Crystals of space group R3m: density, formation energy and band gap

We calculated the density, formation energy and band gap of 9 crystals of space group R3m with LAK. The calculations were run in VASP. The results are in the table.

| crystal | density (g/cm³) | formation energy (eV/atom) | band gap (eV) |
|---|---|---|---|
| NaGeNO | 2.944 | -0.2867 | 0.76 |
| Al2AsP | 3.002 | -0.6629 | 2.13 |
| KBrO3 | 3.334 | -0.8034 | 4.13 |
| RbBrO3 | 3.999 | -0.8209 | 4.33 |
| CsBrO3 | 4.384 | -0.8332 | 4.50 |
| Si3Ge4Sn2C | 4.589 | 0.3055 | 0.00 |
| GaBAs2 | 5.069 | -0.0458 | 0.69 |
| SiSnC2 | 5.285 | 0.4030 | 1.66 |
| Ga2O3 | 5.916 | -2.1182 | 2.73 |

Crystals with a larger band gap mostly have a lower formation energy. This is a trend, not a strict rule. RbBrO3 does not fit the trend when compared with Ga2O3. It has the larger band gap of the two (4.33 eV and 2.73 eV). However, its formation energy is higher (-0.8209 eV/atom and -2.1182 eV/atom). The formation energy is highest for SiSnC2, at 0.4030 eV/atom. It is lowest for Ga2O3, at -2.1182 eV/atom. 5 crystals in the table contain oxygen. Their mean formation energy is -0.9725 eV/atom. The other crystals have a mean formation energy of -0.0001 eV/atom. In the series KBrO3 -0.8034 eV/atom, RbBrO3 -0.8209 eV/atom, CsBrO3 -0.8332 eV/atom, one element moves down its group. The formation energy goes down every time.